Calculated density and volume per atom of crystals that contain lead

Using CP2K at the LDA level, the density and volume per atom were computed for 13 crystals that contain lead, and the table below reports them. The mean atomic mass listed here is derived from the formula, not computed by the workflow.

```
crystal        structure  density (g/cm³)  volume per atom (Å³)  mean atomic mass (u)
Sn3PbO4             Amm2            7.575                 17.19                  78.4
Si6GePb2C7          P3m1            5.819                 13.19                  46.2
PbClF             P4/nmm            7.657                 18.91                  87.2
SiPbO3                Cm            6.901                 13.63                  56.7
SnPb4Te2S3          I4mm            7.837                 27.52                 129.9
Mg8Si3Pb           Pm-3m            3.048                 22.06                  40.5
Mg2Pb       antifluorite            5.440                 26.03                  85.3
Ge2SnPb3P6          P31m            5.483                 27.04                  89.3
ZnSnPb3S5           I4mm            6.975                 23.00                  96.6
Pb4Te3Se           Pm-3m            8.686                 30.84                 161.3
AlGePbH             P3m1            7.207                 17.73                  77.0
Mg3PbS4            Pm-3m            4.336                 19.55                  51.0
SiPbBi2              R3m            8.375                 32.38                 163.3
```

Looking at the volume per atom column, SiPbBi2 stands at the top with 32.38 Å³, whereas Si6GePb2C7, at 13.19 Å³, has the smallest volume per atom of the table. In general, a larger volume per atom goes along with a higher mean atomic mass in these crystals, with some exceptions. One exception is Mg8Si3Pb compared with Sn3PbO4. Although the volume per atom of Mg8Si3Pb is larger, at 22.06 Å³ against 17.19 Å³, its mean atomic mass of 40.5 u is lower than the 78.4 u of Sn3PbO4.